Calculated bulk modulus, effective hole mass, Young's modulus and mean nearest-neighbour distance for crystals of four elements

The bulk modulus, effective hole mass, Young's modulus and mean nearest-neighbour distance of 18 crystals of four elements are tabulated below. I obtained them from calculations with LDA, carried out in CP2K.

| crystal | structure | bulk modulus (GPa) | hole mass (mₑ) | Young's modulus (GPa) | mean nearest-neighbour distance (Å) |
|---|---|---|---|---|---|
| Al2GaInS6 | R3 | 98 | 0.62 | 116.6 | 2.3813 |
| Al2Si2TeS | P2/m | 37 | 0.35 | 44.5 | 2.3697 |
| GaBSbP | P3m1 | 96 | 0.24 | 168.9 | 2.1340 |
| AlGaIn2S6 | R3 | 94 | 0.62 | 90.0 | 2.4285 |
| AlIn2AsP2 | I-4m2 | 72 | 0.15 | 91.3 | 2.4666 |
| Cd2BiSbO6 | R3 | 124 | 2.09 | 106.5 | 2.0933 |
| Al2Ga2SbAs3 | Cmm2 | 68 | 0.13 | 101.8 | 2.4713 |
| Al3GaSb2As2 | Cmm2 | 64 | 0.18 | 93.7 | 2.5072 |
| TiCd2SnO6 | R3 | 162 | 1.18 | 136.3 | 1.9999 |
| AlB3P2N2 | P-6m2 | 79 | 0.20 | 100.7 | 1.7470 |
| GaInSeS | P6_3mc | 33 | 0.22 | 47.2 | 2.4765 |
| Bi2TeSeS | R3m | 44 | 0.13 | 66.4 | 2.8836 |
| Ga4Sb2AsP | I-4 | 67 | 0.08 | 103.9 | 2.4346 |
| Al2InAsP2 | I-4m2 | 78 | 0.24 | 105.5 | 2.4037 |
| Ga4TeSeS2 | Pm | 27 | 0.51 | 28.0 | 2.3632 |
| Cd4Te2SeS | Pmm2 | 52 | 0.11 | 42.9 | 2.6229 |
| AlBSbAs | R3m | 85 | 0.23 | 143.1 | 2.2113 |
| Zn3Cd2Se2S3 | R3m | 70 | 0.33 | 67.5 | 2.3739 |

Sorting the table by Young's modulus puts most crystals in a similar order by bulk modulus, so a higher Young's modulus usually means a higher bulk modulus. Not every crystal fits. Compared with AlGaIn2S6, Ga4Sb2AsP has a higher Young's modulus (103.9 GPa versus 90.0 GPa) but a lower bulk modulus (67 GPa versus 94 GPa).

The same happens with Al3GaSb2As2 and Zn3Cd2Se2S3. Although Al3GaSb2As2 has the higher Young's modulus (93.7 GPa versus 67.5 GPa), its bulk modulus is lower: 64 GPa against 70 GPa for Zn3Cd2Se2S3. Crystals that contain tellurium (4 of them) average 40 GPa in bulk modulus, while the remaining ones average 85 GPa. TiCd2SnO6 has the highest bulk modulus in the table, at 162 GPa, and Ga4TeSeS2 the lowest bulk modulus, at 27 GPa.